Maximum zone-centre phonon frequency without LO shift, volume per atom and minimum optical phonon frequency across crystals of space group Pmn2_1

Using MACE 0.3.16 at the MACE-MPA-0 level, we have calculated the maximum zone-centre phonon frequency without LO shift, volume per atom and minimum optical phonon frequency of 6 crystals of space group Pmn2_1, and the table below sets them side by side. The mean atomic mass listed in the table follows from the formula of each crystal and does not depend on the calculations.

| crystal | max. phonon at Γ, no LO shift (cm⁻¹) | mean atomic mass (u) | volume per atom (Å³) | min. optical phonon at Γ (cm⁻¹) |
|---|---|---|---|---|
| PdPtSn2 | 170.37 | 134.7 | 20.11 | 48.8 |
| Mo2AsP | 344.51 | 74.4 | 15.36 | 121.3 |
| Mn2CoNiP2 | 404.43 | 48.2 | 11.33 | 124.9 |
| CoPtSi2 | 422.48 | 77.5 | 13.51 | 71.0 |
| NiIrSi2 | 439.49 | 76.8 | 13.44 | 90.1 |
| TaNbO4 | 624.02 | 56.3 | 12.16 | 66.7 |

In the table, PdPtSn2 has the largest volume per atom and Mn2CoNiP2 the smallest, with values of 20.11 Å³ and 11.33 Å³ respectively. The table suggests that the mean atomic mass generally follows the volume per atom: crystals whose volume per atom is larger mostly have a mean atomic mass that is higher too. Looking closely, Mo2AsP and CoPtSi2 do not fit the pattern. The volume per atom is 15.36 Å³ for Mo2AsP and 13.51 Å³ for CoPtSi2, while the mean atomic mass is 74.4 u for Mo2AsP and 77.5 u for CoPtSi2, so the mean atomic mass of Mo2AsP is lower.